For 10 films with (10-10) faces, the mean nearest-neighbour distance, density of states near the Fermi level and surface energy were computed with Quantum ESPRESSO 7.5 using PBE. The values are collected in the table below.

<table>
<tr><th>crystal</th><th>crystal structure</th><th>film</th><th>mean nearest-neighbour distance (Å)</th><th>DOS within 0.2 eV of the Fermi level (states/eV per atom)</th><th>surface energy (J/m²)</th></tr>
<tr><td>NaHg2(10-10)</td><td>P6/mmm</td><td>9.0 Å</td><td>3.171</td><td>0.353</td><td>0.351</td></tr>
<tr><td>YAgPb(10-10)</td><td>P-62m</td><td>19.6 Å</td><td>2.998</td><td>0.282</td><td>1.032</td></tr>
<tr><td>TiAl(10-10)</td><td>P-3m1</td><td>10.2 Å</td><td>2.754</td><td>1.007</td><td>1.495</td></tr>
<tr><td>RhBi(10-10)</td><td>NiAs type</td><td>10.9 Å</td><td>2.734</td><td>0.507</td><td>0.713</td></tr>
<tr><td>LiAg(10-10)</td><td>NiAs type</td><td>5.1 Å</td><td>2.722</td><td>0.333</td><td>0.641</td></tr>
<tr><td>NiBi(10-10)</td><td>NiAs type</td><td>7.2 Å</td><td>2.607</td><td>0.979</td><td>0.684</td></tr>
<tr><td>Co(10-10)</td><td>hcp</td><td>8.6 Å</td><td>2.443</td><td>0.987</td><td>2.277</td></tr>
<tr><td>Ta2NbN3(10-10)</td><td>P-62m</td><td>8.9 Å</td><td>2.154</td><td>0.524</td><td>3.104</td></tr>
<tr><td>WMoC2(10-10)</td><td>P-3m1</td><td>7.6 Å</td><td>2.141</td><td>0.381</td><td>2.335</td></tr>
<tr><td>Ti2CN(10-10)</td><td>R-3m</td><td>3.5 Å</td><td>1.991</td><td>0.388</td><td>2.664</td></tr>
</table>

The highest surface energy in the table, 3.104 J/m², belongs to Ta2NbN3(10-10), whereas NaHg2(10-10) has the lowest, 0.351 J/m². Crystals with a larger mean nearest-neighbour distance tend to have a lower surface energy. The tendency is not without exceptions. Thus YAgPb(10-10) has a larger mean nearest-neighbour distance than LiAg(10-10) (2.998 Å against 2.722 Å), yet its surface energy is higher: 1.032 J/m² compared with 0.641 J/m².